## Crystals that contain zinc: minimum direct gaps

The table lists the minimum direct gaps of 14 crystals that contain zinc, calculated with PBE0 in VASP. Before these calculations, the structures had been relaxed with r2SCAN. The mean atomic mass is not a calculated result. It follows from the formula.

| crystal | structure | mean atomic mass (u) | minimum direct gap (eV) |
|---|---|---|---|
| ZnCO3 | R-3c | 25 | 7.5 |
| BaSrZnP2 | Cmc2_1 | 70 | 2.1 |
| VZnAsO6 | Cm | 32 | 4.5 |
| Zn2HgSe2S | Imm2 | 87 | 2.0 |
| ZnSe | P4_2/mnm | 72 | 3.2 |
| Zn2BeSe2S | Imm2 | 55 | 3.9 |
| ZnAg2SnS4 | Ama2 | 66 | 1.8 |
| Zn2TeSe | P3m1 | 84 | 2.1 |
| MgZnO2 | R3m | 30 | 4.1 |
| Zn2CdS3 | I-4m2 | 57 | 3.4 |
| ZnCd5SeS5 | P31m | 72 | 2.9 |
| Zn5Te2Se2S | Imm2 | 77 | 2.6 |
| MgSc4ZnO8 | F-43m | 28 | 6.1 |
| TiZnO3 | R-3 | 32 | 5.5 |

Mean atomic mass and minimum direct gap mostly run opposite: a higher mean atomic mass usually means a smaller minimum direct gap. An exception: the mean atomic mass of Zn5Te2Se2S is higher than that of ZnAg2SnS4 (77 u against 66 u), but its minimum direct gap is larger (2.6 eV against 1.8 eV). Range of the minimum direct gap: from 1.8 eV for ZnAg2SnS4 to 7.5 eV for ZnCO3. Average minimum direct gap of the 5 crystals that contain oxygen: 5.5 eV. Of the others: 2.7 eV.